### Values of shear modulus, longitudinal speed of sound and volume per atom in crystals that contain niobium

For 18 crystals that contain niobium, the shear modulus, longitudinal speed of sound and volume per atom given below were calculated with r2SCAN using VASP.

<table>
<tr><th>crystal</th><th>shear modulus (GPa)</th><th>longitudinal speed of sound (km/s)</th><th>volume per atom (Å³)</th></tr>
<tr><td>Ta4NbMo (C2/m)</td><td>66.8</td><td>4.6</td><td>17.652</td></tr>
<tr><td>CaNb2O6 (Fm-3m)</td><td>102.8</td><td>8.9</td><td>13.923</td></tr>
<tr><td>NbRh (P4/mmm)</td><td>82.3</td><td>5.8</td><td>15.632</td></tr>
<tr><td>TaNbBi2 (Imm2)</td><td>47.9</td><td>3.8</td><td>23.039</td></tr>
<tr><td>NbIr3 (Cu3Au type)</td><td>218.1</td><td>5.8</td><td>14.878</td></tr>
<tr><td>NbCuO3 (C2/m)</td><td>27.0</td><td>4.3</td><td>13.727</td></tr>
<tr><td>Nb6SiPb (Pm-3)</td><td>62.7</td><td>5.3</td><td>18.146</td></tr>
<tr><td>BaSrNbAlO6 (F-43m)</td><td>112.7</td><td>7.4</td><td>12.257</td></tr>
<tr><td>NbSi2 (I4/mmm)</td><td>141.5</td><td>8.1</td><td>14.733</td></tr>
<tr><td>NbAl (Cmmm)</td><td>74.0</td><td>6.5</td><td>16.820</td></tr>
<tr><td>NbW2 (cubic Laves)</td><td>83.7</td><td>5.0</td><td>17.468</td></tr>
<tr><td>TaNbIn2O8 (P2)</td><td>72.5</td><td>6.3</td><td>12.142</td></tr>
<tr><td>NbAl6W (Cmmm)</td><td>103.1</td><td>6.9</td><td>15.244</td></tr>
<tr><td>NbRu (P4/mmm)</td><td>60.3</td><td>5.7</td><td>15.779</td></tr>
<tr><td>NbAl5Pt2 (I4/mmm)</td><td>71.6</td><td>5.4</td><td>15.280</td></tr>
<tr><td>NbGaO4 (P2/c)</td><td>83.5</td><td>7.5</td><td>10.640</td></tr>
<tr><td>Ca2NbAlO6 (Fm-3m)</td><td>113.7</td><td>8.9</td><td>11.276</td></tr>
<tr><td>NbFeSb (half-Heusler)</td><td>88.8</td><td>5.9</td><td>17.318</td></tr>
</table>

The shear modulus and the longitudinal speed of sound tend to rise together in this table. One departure from the trend concerns NbIr3 and NbGaO4. The shear modulus is 218.1 GPa for NbIr3 and 83.5 GPa for NbGaO4, while the longitudinal speed of sound is 5.8 km/s and 7.5 km/s respectively, so the longitudinal speed of sound of NbIr3 is lower. Of all entries, the highest shear modulus belongs to NbIr3 (218.1 GPa) and the lowest shear modulus to NbCuO3 (27.0 GPa).